The table lists formation energy and volume per atom for 10 crystals that contain germanium, calculated with LDA in SIESTA.

\begin{tabular}{lrr}
\hline
crystal & formation energy (eV/atom) & volume per atom (Å³) \\
\hline
BeGeN2 (P-6m2) & 0.037 & 10.281 \\
Si8GeC7 (P3m1) & -0.118 & 11.613 \\
Ge3N4 (P6\_3/m) & -0.419 & 12.325 \\
CoRu3Si3Ge (Pm) & -0.478 & 12.997 \\
Ta3Ge2Sn3C4 (P3m1) & 0.554 & 17.541 \\
SiGeO4 (F-43m) & -2.214 & 18.863 \\
BeGeAs2 (R3m) & -0.077 & 19.353 \\
GeSnSeS3 (Pm) & -0.410 & 21.179 \\
Ge3Sn3Te3Se2S (Cm) & -0.317 & 25.833 \\
GeSn (Imm2) & 0.059 & 28.364 \\
\hline
\end{tabular}

- The volume per atom is largest for GeSn, at 28.364 Å³, and smallest for BeGeN2, at 10.281 Å³.
- Across these crystals, the formation energy gives no clear indication of the volume per atom.
- The mean volume per atom is 23.229 Å³ for the 4 crystals that contain tin and 14.239 Å³ for the remainder.